For 13 crystals that contain magnesium I computed the density, volume per atom and band gap with LDA in SIESTA 5.4.2. The table gives the results. Only the mean atomic mass is not a calculated quantity here, since it follows from the formula.

```
crystal,density (g/cm³),volume per atom (Å³),mean atomic mass (u),band gap (eV)
Mg3CdTe4 (P-43m),4.381,32.96,86.97,1.9
Mg3CdTe2SeS (Pmm2),4.026,28.44,68.94,1.5
MgPbS2 (R3m),4.456,27.54,73.91,1.1
Mg5PbSe3S3 (Cm),3.603,25.42,55.15,2.0
BaMg2P2 (P-3m1),3.408,24.16,49.58,1.1
MgSnCS (R3m),3.878,20.03,46.77,0.0
MgCdAg2 (Heusler),8.492,17.23,88.11,0.0
Mg2SnPF3 (P4/mmm),3.547,17.08,36.47,0.0
Ca3MgF8 (Pm-3m),3.439,11.93,24.71,6.4
MgZnMo2O8 (P2),5.381,10.53,34.13,2.3
MgCdGe2O6 (R3),6.035,10.40,37.80,2.4
MgZn2O3 (I4/mmm),6.092,9.22,33.84,2.0
Mg2SiGeO6 (C2/m),4.790,8.50,24.53,3.6
```

Broadly, the mean atomic mass rises with the volume per atom across the table, though not in every case. An exception to this tendency: Mg3CdTe2SeS has a volume per atom of 28.44 Å³, above the 17.23 Å³ of MgCdAg2, but its mean atomic mass (68.94 u) is lower than that of MgCdAg2 (88.11 u). Averaged over the 4 crystals that contain oxygen, the volume per atom is 9.66 Å³, against 22.75 Å³ for the rest.